# Computed values of maximum atomic spin moment and density for crystals of space group Pm-3m

Listed here are 7 crystals of space group Pm-3m together with their maximum atomic spin moment and density, each calculated with r2SCAN in VASP 6.6.1.

```
crystal  max. spin moment of an atom (μB)  density (g/cm³)
Ti3VN4                              1.613            5.518
Zr3VN4                              2.221            6.816
NdB6                                3.117            4.857
MnAlCo2                             3.221            7.202
Mn3AlC                              3.244            5.449
Sm3InN                              5.255            7.696
EuB6                                6.432            5.033
```

For these crystals, knowing the maximum atomic spin moment gives little indication of the density. Although the maximum atomic spin moment is almost identical for MnAlCo2 and Mn3AlC, at 3.221 μB and 3.244 μB, their density differs markedly: 7.202 g/cm³ against 5.449 g/cm³. Of the crystals in the table, Sm3InN has the highest density (7.696 g/cm³) and NdB6 the lowest (4.857 g/cm³).